Defect formation energy, maximum gap near the Fermi level and maximum atomic spin moment of potassium vacancies

What follows are calculated defect formation energy, maximum gap near the Fermi level and maximum atomic spin moment for 8 potassium vacancies. I did the calculations in VASP 6.6.1 at the PBE level.

| crystal | crystal structure | defect | defect formation energy (eV) | max. gap near the Fermi level (eV) | max. spin moment of an atom (μB) |
|---|---|---|---|---|---|
| K2TiF6 | P-3m1 | K vacancy, cell of 26 atoms | 6.8 | 4.8 | 0.084 |
| K2SnAs2S6 | P-3 | K vacancy, cell of 32 atoms | 3.2 | 1.1 | 0.043 |
| KNbO3 | R3m | K vacancy, cell of 34 atoms | 4.3 | 2.4 | 0.052 |
| KAuF4 | I4/mcm | K vacancy, cell of 23 atoms | 6.3 | 2.3 | 0.109 |
| KNa2AuO2 | Pnnm | K vacancy, cell of 23 atoms | 2.4 | 2.0 | 0.117 |
| K4ZnP2 | R-3m | K vacancy (10-fold site), cell of 27 atoms | 1.6 | 1.0 | 0.058 |
| KNaCl2 | R-3m | K vacancy, cell of 27 atoms | 5.0 | 5.0 | 0.098 |
| K2Te | antifluorite | K vacancy, cell of 23 atoms | 2.6 | 2.1 | 0.102 |

There is no pattern I can make out linking maximum gap near the Fermi level to maximum atomic spin moment for these crystals. I get the largest maximum atomic spin moment for the K vacancy in KNa2AuO2 (0.117 μB) and the smallest maximum atomic spin moment for the K vacancy in K2SnAs2S6 (0.043 μB).